Using Quantum ESPRESSO and PBE, we determined the formation energy and mean nearest-neighbour distance of 9 crystals that contain arsenic. The table summarizes these results.

| crystal | structure | formation energy (eV/atom) | mean nearest-neighbour distance (Å) |
|---|---|---|---|
| BAsO4 | I-4 | −1.617 | 1.5231 |
| BaSrAs | I4/mmm | −0.824 | 3.2209 |
| ScInAsN | P3m1 | −0.569 | 2.3021 |
| K4Li2AsP | Amm2 | −0.431 | 2.8983 |
| Al2InAsP2 | P3m1 | −0.429 | 2.4498 |
| Al5In2As6P | Cm | −0.420 | 2.4827 |
| Ga5InAs3P3 | P31m | −0.328 | 2.4356 |
| Ga4SbAsP2 | Pmm2 | −0.294 | 2.4653 |
| GaIn7Sb7As | R3m | −0.121 | 2.8032 |

Among these crystals, the formation energy was highest for GaIn7Sb7As, with −0.121 eV/atom, and lowest for BAsO4, with −1.617 eV/atom. Within this set of crystals, the mean nearest-neighbour distance showed no clear dependence on the formation energy. Grouping the crystals showed a mean formation energy of −0.248 eV/atom for the 3 that contain gallium, against −0.715 eV/atom for all others.